Calculations with B3LYP in VASP gave the maximum gap near the Fermi level and maximum atomic spin moment of 7 point defects in crystals that contain magnesium, which are collected in the table below. Relaxation of the crystal structures had been carried out beforehand with PBE.

```
crystal   crystal structure                                      defect  max. gap near the Fermi level (eV)  max. spin moment of an atom (μB)
Mg3Sb2                P-3m1                Sb vacancy, cell of 29 atoms                                 0.7                              0.02
MgHgS2                  R3m                  As-doped, cell of 28 atoms                                 1.0                              0.22
MgCd2O3               P-3m1                Cd vacancy, cell of 23 atoms                                 1.4                              0.34
MgRh2O4              spinel                  Cu-doped, cell of 56 atoms                                 1.8                              0.50
MgZn2O3              Cmc2_1  Zn vacancy (site 2 of 2), cell of 23 atoms                                 2.1                              0.48
SrMg2N2               P-3m1           Sr interstitial, cell of 31 atoms                                 2.5                              0.00
MgZnW2O8                 P2                  Ta-doped, cell of 24 atoms                                 3.7                              0.15
```

The maximum atomic spin moment and the maximum gap near the Fermi level did not appear to be related in any clear way for these crystals. The largest maximum gap near the Fermi level in the table was that of Ta-doped MgZnW2O8 (3.7 eV), and the smallest was that of the Sb vacancy in Mg3Sb2 (0.7 eV).